## Density, band gap, longitudinal speed of sound and elastic constant C33 of crystals of four elements from calculation

The table lists the density, band gap, longitudinal speed of sound and elastic constant C33 of 20 crystals of four elements, calculated with PBE in the unnamed plane-wave code.

```
crystal              density (g/cm³)  band gap (eV)  longitudinal speed of sound (km/s)  C33 (GPa)
Si2Ge3SnN8 (R-3m)                5.9          1.268                                 8.7      493.8
LuNbSi2O8 (I-4m2)                5.6          2.709                                 7.6      448.0
K2OsMoO6 (P4/mmm)                6.3          0.000                                 7.3      398.2
Sr3MgNb2O9 (P-3m1)               5.2          2.808                                 6.8      248.1
Sr2ScVO6 (I4/m)                  4.9          1.399                                 6.7      281.0
InBPN (P3m1)                     5.0          0.000                                 6.7      347.8
Li2NbBiO6 (R-3)                  5.9          1.298                                 6.1      191.4
Li2MnCoP2 (P-4m2)                3.9          0.000                                 6.1      114.4
Lu2AlGaO6 (R3)                   8.2          4.061                                 5.5      170.6
Ti2CdGeO6 (R3)                   5.0          1.366                                 5.5      109.1
YCd4PO4 (P4/mmm)                 6.2          0.000                                 4.6      134.7
Zn6Te2SeS3 (P31m)                4.8          0.665                                 4.3      112.2
Zn6TeSe4S (P3m1)                 5.0          0.337                                 4.2      109.7
Zn3Be2Te3Se2 (R3m)               5.1          0.821                                 4.2      111.5
NaLiSc2Te4 (P4/mmm)              4.9          0.000                                 4.0      122.9
Ca2CdHgS4 (P3m1)                 3.7          0.883                                 3.8       64.5
Cd2PbSe2S (P-3m1)                7.0          0.234                                 3.6       90.9
LuScPt2Bi2 (R3m)                11.8          0.000                                 3.5      152.6
Sn2PbTe2Se (P3m1)                6.7          0.219                                 2.6       36.4
KTlSnF6 (P3m1)                   5.0          4.673                                 2.5       31.1
```

As a tendency, the elastic constant C33 is higher for the crystals with a higher longitudinal speed of sound. Ti2CdGeO6 and LuScPt2Bi2 run against this tendency. The longitudinal speed of sound is 5.5 km/s for Ti2CdGeO6 and 3.5 km/s for LuScPt2Bi2, but the elastic constant C33 of Ti2CdGeO6, 109.1 GPa, is lower than that of LuScPt2Bi2, 152.6 GPa. In this set, KTlSnF6 has the lowest elastic constant C33, 31.1 GPa, and Si2Ge3SnN8 the highest, 493.8 GPa. The 5 crystals that contain selenium have a mean elastic constant C33 of 92.1 GPa. For the others, the mean is 220.5 GPa.